# Table of mean nearest-neighbour distance, minimum optical phonon frequency and maximum zone-centre phonon frequency without LO shift: crystals that contain sulfur

Below are calculated values of the mean nearest-neighbour distance, minimum optical phonon frequency and maximum zone-centre phonon frequency without LO shift for 17 crystals that contain sulfur. The method throughout was PET-MAD-S 1.6, run in UPET.

| crystal | mean nearest-neighbour distance (Å) | min. optical phonon at Γ (cm⁻¹) | max. phonon at Γ, no LO shift (cm⁻¹) |
|---|---|---|---|
| Mg2SeS (R-3m) | 2.663 | 139.9 | 348.6 |
| Nb2SeS (P-6m2) | 2.554 | 135.3 | 315.6 |
| Mg2SeS (P-4m2) | 2.494 | 109.6 | 329.3 |
| Cu2SeC2SN2 (Pm) | 1.491 | 52.0 | 2079.9 |
| Al4Cu4Se7S (Imm2) | 2.364 | 45.7 | 400.6 |
| Cu5SeS4 (R3m) | 2.241 | 40.8 | 332.8 |
| Zn4CdS5 (R3m) | 2.347 | 36.1 | 346.0 |
| Ta2S5 (Pbam) | 2.287 | 28.5 | 498.6 |
| Mg3Hg2S5 (I-4m2) | 2.488 | 24.8 | 381.8 |
| GaBiTeS2 (Imm2) | 2.468 | 20.6 | 373.1 |
| Hg5TeS4 (I-4m2) | 2.604 | 18.5 | 248.3 |
| InSbS2 (P-6m2) | 2.701 | −49.8 | 286.6 |
| ZnAu2SnS4 (I-42m) | 2.403 | −54.4 | 309.3 |
| Sb2TeS2 (I4/mmm) | 2.858 | −71.2 | 291.3 |
| HgPb2S3 (P-3m1) | 2.901 | −100.7 | 236.0 |
| BaHfSb2S2 (P4mm) | 2.811 | −112.2 | 291.3 |
| W4CS (I-4m2) | 2.229 | −117.0 | 608.9 |

Of the crystals listed, HgPb2S3 has the largest mean nearest-neighbour distance, at 2.901 Å, whilst Cu2SeC2SN2 has the smallest, at 1.491 Å. On the whole, crystals with a higher maximum zone-centre phonon frequency without LO shift have a smaller mean nearest-neighbour distance. The tendency is not without exceptions. Mg2SeS (R-3m) goes against this: its maximum zone-centre phonon frequency without LO shift is higher than that of ZnAu2SnS4 (348.6 cm⁻¹ against 309.3 cm⁻¹), yet its mean nearest-neighbour distance is larger (2.663 Å against 2.403 Å). Likewise for Mg3Hg2S5 and Cu5SeS4, where Mg3Hg2S5 has the higher maximum zone-centre phonon frequency without LO shift of the two at 381.8 cm⁻¹ (against 332.8 cm⁻¹ for Cu5SeS4) but a mean nearest-neighbour distance of 2.488 Å, which is larger than the 2.241 Å found for Cu5SeS4. In the table below, any negative phonon frequency is an imaginary one. Where one appears, the structure is not stable as it stands. A caution: some of these crystals exist only on paper, and calculations like these cannot show whether they can be made.